For 10 crystals of space group Pmm2, the densities of states near the Fermi level were calculated with PBE using GPAW, and the results are collected in the table below. Each crystal structure was first relaxed with PBEsol, and the calculations were then performed on the relaxed structures. No calculation was needed for the mean atomic mass, which is obtained from the formula.

| crystal | mean atomic mass (u) | DOS within 0.2 eV of the Fermi level (states/eV per atom) |
|---|---|---|
| AlGaB2P4 | 30 | 0.29 |
| TaNbN2 | 75 | 0.06 |
| In2Co3Ag3Bi2 | 115 | 0.51 |
| Zn3Au3As2 | 117 | 0.33 |
| Ti2CuPd | 66 | 1.08 |
| CoCu | 61 | 1.06 |
| Zr2TaVSi4 | 66 | 0.66 |
| Ga2Sb2P3Cl3 | 58 | 0.30 |
| HfTiNb2N4 | 59 | 0.43 |
| FeCoNiPt | 92 | 0.99 |

In this table there is no clear relation between the density of states near the Fermi level and the mean atomic mass. Averaged over the 3 crystals that contain cobalt, the density of states near the Fermi level is 0.85 states/eV per atom. The remaining crystals average 0.45 states/eV per atom.